### Table of surface energy, band gap and mean nearest-neighbour distance for films with (11-20) faces that contain antimony

Listed below are 8 films with (11-20) faces that contain antimony and their surface energy, band gap and mean nearest-neighbour distance, each computed in SIESTA 5.4.2 with LDA.

| crystal | crystal structure | film | surface energy (J/m²) | band gap (eV) | mean nearest-neighbour distance (Å) |
|---|---|---|---|---|---|
| GaInSb2(11-20) | P3m1 | 11.1 Å | 0.50 | 0.837 | 2.67 |
| CaZn2Sb2(11-20) | P-3m1 | 8.8 Å | 0.69 | 0.794 | 2.73 |
| InSb(11-20) | wurtzite | 6.9 Å | 0.51 | 0.670 | 2.80 |
| GaInBiSb(11-20) | R3m | 9.1 Å | 0.46 | 0.473 | 2.72 |
| VGe2Sb(11-20) | R3m | 3.6 Å | 0.92 | 0.288 | 2.41 |
| ZnSnSb2(11-20) | R3m | 8.9 Å | 0.62 | 0.000 | 2.68 |
| GeSnSb2(11-20) | R3m | 9.7 Å | 0.48 | 0.000 | 2.73 |
| ZnSiSb2(11-20) | P3m1 | 6.5 Å | 0.46 | 0.000 | 2.55 |

No clear relation between surface energy and band gap is apparent in this table. The mean band gap is 0.660 eV among the 3 crystals that contain indium and 0.216 eV among those that do not.